### Computed band gaps in crystals of space group P3_221

This table gives calculated values of the band gaps for 11 crystals of space group P3_221. The calculations used PBE as implemented in SIESTA. Mean atomic masses are given for reference. They follow from the chemical formulas and are not results of the calculations.

| crystal | mean atomic mass (u) | band gap (eV) |
|---|---|---|
| CO2 | 14.7 | 6.01 |
| SiO2 | 20.0 | 5.71 |
| AlPO4 | 20.3 | 5.55 |
| AlNO4 | 17.5 | 5.19 |
| AlAsO4 | 27.7 | 3.63 |
| TiO2 | 26.6 | 3.39 |
| AlSbO4 | 35.5 | 2.65 |
| SnO2 | 50.2 | 1.53 |
| InNO4 | 32.1 | 1.37 |
| AlBiO4 | 50.0 | 1.25 |
| Te | 127.6 | 0.16 |

As a rule, a larger band gap goes with a lower mean atomic mass, though the pattern is not strict. One counterexample is SiO2, whose band gap of 5.71 eV is larger than that of AlNO4 (5.19 eV), although its mean atomic mass, 20.0 u, is higher than the 17.5 u of AlNO4. Among these crystals, the band gap is largest for CO2 and smallest for Te, at 6.01 eV and 0.16 eV respectively.